This table holds the band gap and net spin moment per atom of 15 crystals of three elements. The numbers come from PBE+U calculations run in SIESTA. Structure relaxation was a separate step. It used another method, PBEsol. Note the difference: the mean atomic mass is not computed. It is fixed by the formula.

| crystal | structure | band gap (eV) | net moment per atom (μB) | mean atomic mass (u) |
|---|---|---|---|---|
| CuSO4 | Cmcm | 0.598 | 0.2 | 26.6 |
| Li2CrF6 | P4_2/mnm | 1.106 | 0.2 | 20.0 |
| MgCoO2 | Pmn2_1 | 1.122 | 0.8 | 28.8 |
| CrNiO4 | Cmcm | 1.473 | 0.3 | 29.1 |
| MnNiO3 | R-3 | 1.699 | 0.2 | 32.3 |
| MgMn2O4 | Fddd | 1.712 | 0.0 | 28.3 |
| TiFe2O5 | Cmcm | 2.197 | 0.0 | 29.9 |
| TiMnO3 | R-3 | 2.378 | 0.0 | 30.2 |
| Cs2NiO2 | I4/mmm | 2.611 | 0.4 | 71.3 |
| Ca3MnO4 | C2/m | 2.616 | 0.6 | 29.9 |
| NaCrO2 | R-3m | 2.900 | 0.8 | 26.7 |
| NaCrO2 | C2/m | 3.081 | 0.0 | 26.7 |
| Ni2P2O7 | P2_1/c | 3.462 | 0.4 | 26.5 |
| K2MnF4 | I4/mmm | 3.813 | 0.0 | 29.9 |
| Li2MnF4 | Cmmm | 3.824 | 0.7 | 20.7 |

Plot band gap against net spin moment per atom for these crystals. The points show no clear pattern. Li2MnF4 has the largest band gap in the table, with 3.824 eV. CuSO4 has the smallest band gap, with 0.598 eV.